Below are calculated maximum gap near the Fermi level and substitution energy for 8 yttrium-doped crystals. The method throughout is PBEsol, and the code is GPAW 26.7.0.

```
crystal,crystal structure,defect,max. gap near the Fermi level (eV),substitution energy (eV)
LuPO4,I4_1/amd,"Y-doped, cell of 36 atoms",6.0,-0.4
MgZnO2,P3m1,"Y-doped, −1.5% biaxial strain in the (0001) plane, cell of 36 atoms",1.6,-0.3
Mg2C3,Pnnm,"Y-doped, cell of 40 atoms",1.3,-0.2
BaSnO3,cubic perovskite,"Y-doped, cell of 35 atoms",1.0,-0.2
Ba3Hf2SnO9,P4/mmm,"Y-doped, cell of 30 atoms",2.0,0.7
BaF2,fluorite,"Y-doped, cell of 24 atoms",5.9,1.4
ZrO2,P4_2/nmc,"Y-doped, cell of 24 atoms",4.0,2.2
ZrHfO4,Cmmm,"Y-doped, cell of 24 atoms",3.9,2.5
```

Plotting the maximum gap near the Fermi level against the substitution energy for this set gives no clear pattern. No crystal in the table has a maximum gap near the Fermi level above that of Y-doped LuPO4 (6.0 eV) or below that of Y-doped BaSnO3 (1.0 eV). Keep in mind that the defects are neutral and that their energies assume atoms are exchanged with the pure elements.